Calculated mean nearest-neighbour distance, shear modulus and Poisson's ratio of crystals of space group Im-3m

Listed below are 11 crystals of space group Im-3m, each with its mean nearest-neighbour distance, shear modulus and Poisson's ratio, all calculated with PET-OMat-S as implemented in UPET 0.3.1.

```json
[
  {"crystal": "Hf4Co3Ni", "mean nearest-neighbour distance (Å)": 2.7344, "shear modulus (GPa)": 46, "Poisson's ratio": 0.359},
  {"crystal": "Al4Ni3Ru", "mean nearest-neighbour distance (Å)": 2.5285, "shear modulus (GPa)": 79, "Poisson's ratio": 0.299},
  {"crystal": "Al12CuPt3", "mean nearest-neighbour distance (Å)": 2.7596, "shear modulus (GPa)": 25, "Poisson's ratio": 0.408},
  {"crystal": "Ti4Fe3Co", "mean nearest-neighbour distance (Å)": 2.5632, "shear modulus (GPa)": 78, "Poisson's ratio": 0.307},
  {"crystal": "HfGa4", "mean nearest-neighbour distance (Å)": 2.7006, "shear modulus (GPa)": 18, "Poisson's ratio": 0.328},
  {"crystal": "Li3ZnAg4", "mean nearest-neighbour distance (Å)": 2.7414, "shear modulus (GPa)": 16, "Poisson's ratio": 0.370},
  {"crystal": "Pd3Sn7", "mean nearest-neighbour distance (Å)": 2.8632, "shear modulus (GPa)": 9, "Poisson's ratio": 0.441},
  {"crystal": "Ti4FeCo3", "mean nearest-neighbour distance (Å)": 2.5748, "shear modulus (GPa)": 65, "Poisson's ratio": 0.319},
  {"crystal": "LiMg3Ag4", "mean nearest-neighbour distance (Å)": 2.8612, "shear modulus (GPa)": 22, "Poisson's ratio": 0.329},
  {"crystal": "Al3GaCo4", "mean nearest-neighbour distance (Å)": 2.4750, "shear modulus (GPa)": 91, "Poisson's ratio": 0.279},
  {"crystal": "Li4Mg3Bi", "mean nearest-neighbour distance (Å)": 2.9835, "shear modulus (GPa)": 17, "Poisson's ratio": 0.247}
]
```

The shear modulus ranges from 9 GPa for Pd3Sn7 to 91 GPa for Al3GaCo4. The shear modulus and the mean nearest-neighbour distance move in opposite directions in most cases, though not in every pair of crystals. Al12CuPt3 departs from this trend. Its shear modulus is higher than that of HfGa4 (25 GPa against 18 GPa), yet its mean nearest-neighbour distance is larger (2.7596 Å against 2.7006 Å).